## Poisson's ratio, formation energy, density and shear modulus of crystals of three elements

Below are 8 crystals of three elements. For each one the table gives the Poisson's ratio, formation energy, density and shear modulus, as calculated with PBEsol in the unnamed plane-wave code.

| crystal | structure | Poisson's ratio | formation energy (eV/atom) | density (g/cm³) | shear modulus (GPa) |
|---|---|---|---|---|---|
| SnSiO4 | C222_1 | -0.004 | -2.0819 | 3.6 | 15.8 |
| Ta8B3C | P422 | 0.232 | -0.4717 | 15.6 | 176.9 |
| Nb6AlIr | Pm-3 | 0.298 | -0.3356 | 9.6 | 95.2 |
| Zr3TiRe8 | P3m1 | 0.377 | -0.3039 | 14.9 | 72.6 |
| Ta8Ni3Pt | P422 | 0.322 | -0.3015 | 16.0 | 96.6 |
| Y3ScCu4 | Im-3m | 0.302 | -0.2146 | 6.1 | 37.4 |
| In3AsP2 | Imm2 | 0.292 | -0.2012 | 5.1 | 30.3 |
| GaFe6Ge2 | P-62m | 0.389 | -0.0844 | 8.6 | 40.6 |

The highest shear modulus in the table belongs to Ta8B3C (176.9 GPa). The lowest shear modulus belongs to SnSiO4 (15.8 GPa). On the whole, density and shear modulus go together here: where the density is higher, the shear modulus is usually higher too. Exceptions exist. Take Zr3TiRe8: its density, 14.9 g/cm³, is higher than that of Nb6AlIr, 9.6 g/cm³. Yet its shear modulus, 72.6 GPa, is lower than that of Nb6AlIr, 95.2 GPa.